Formation energy, density and volume per atom of crystals that contain arsenic

The table lists the formation energy, density and volume per atom of 14 crystals that contain arsenic, calculated with PBEsol in Quantum ESPRESSO. No calculation is required for the mean atomic mass, which is fixed by the formula.

```
crystal       structure  formation energy (eV/atom)  density (g/cm³)  mean atomic mass (u)  volume per atom (Å³)
Cu3As             Pm-3n                        0.10              8.6                 66.39                  12.8
BaPd2As2         P4/mmm                       -0.76              7.8                100.00                  21.3
VMnAs2            P-3m1                       -0.36              7.1                 63.93                  14.9
Nb6AsP5            Imm2                       -1.05              6.9                 65.60                  15.8
Cd2AsCl           P-6m2                       -0.25              5.9                 83.80                  23.4
In7Sb3As4           R3m                       -0.11              5.6                104.91                  31.0
BAs            wurtzite                       -0.01              5.2                 42.87                  13.6
AlGaIn2As4         P3m1                       -0.25              5.1                 78.25                  25.4
ScB4As5             R3m                       -0.03              5.0                 46.28                  15.4
Al3Ga3As2PN3       P31m                       -0.31              4.4                 42.75                  16.1
Sc4Cu2AsPSe4       C222                       -0.92              4.1                 60.72                  24.4
Al3InAs3P            Cm                       -0.40              4.0                 56.44                  23.4
Al2Ga2AsP3           Pm                       -0.46              3.6                 45.16                  20.9
MgSiAs2          Pna2_1                       -0.28              3.6                 50.56                  23.5
```

In this table, the volume per atom does not follow the formation energy in any clear way. Averaged over the 5 crystals that contain phosphorus, the formation energy is -0.63 eV/atom. For the other crystals the average is -0.22 eV/atom. Among the listed crystals, the formation energy of Cu3As is highest and that of Nb6AsP5 is lowest, with 0.10 eV/atom and -1.05 eV/atom respectively.